### Calculated formation energy and volume per atom of crystals that contain tantalum

Using SevenNet at the SevenNet-l3i5+D3(BJ) level, we calculated the formation energy and volume per atom of 13 crystals that contain tantalum. The results are tabulated below. The calculations do not produce the mean atomic mass, which is determined by the formula of each crystal.

\begin{tabular}{lrrrr}
\hline
crystal & structure & formation energy (eV/atom) & volume per atom (Å³) & mean atomic mass (u) \\
\hline
LiTaO3 & Pnma & -2.66 & 10.104 & 47.18 \\
ScTi2TaO8 & I-4 & -3.08 & 10.315 & 37.47 \\
ScZr2TaO8 & I-4 & -3.27 & 11.236 & 44.70 \\
YTaO4 & P-4m2 & -3.08 & 11.344 & 55.64 \\
LiTaO3 & P4/mbm & -2.65 & 11.430 & 47.18 \\
LaTaSiGeO8 & I-4m2 & -2.63 & 12.265 & 45.71 \\
LaYTa2O8 & P2 & -3.29 & 13.103 & 59.81 \\
Y6TaNbO14 & C2/m & -3.40 & 13.342 & 46.88 \\
LaMg2TaO6 & C2/m & -2.89 & 13.423 & 46.45 \\
BaTa2O6 & Pbam & -3.04 & 14.041 & 66.14 \\
NaTa3Zn2O10 & P4/mmm & -2.11 & 14.121 & 53.54 \\
Ta2O5 & I4/mmm & -2.65 & 19.127 & 63.13 \\
YTaBr4Cl4 & P2 & -1.63 & 30.837 & 73.13 \\
\hline
\end{tabular}

- The largest volume per atom in the table belongs to YTaBr4Cl4, at 30.837 Å³, and the smallest to LiTaO3 (Pnma), at 10.104 Å³.
- The volume per atom and the mean atomic mass broadly move together: crystals with a larger volume per atom mostly show a higher mean atomic mass.
- For LaMg2TaO6 and YTaO4 the pattern is reversed: LaMg2TaO6 has the larger volume per atom (13.423 Å³ vs 11.344 Å³) but the lower mean atomic mass (46.45 u vs 55.64 u).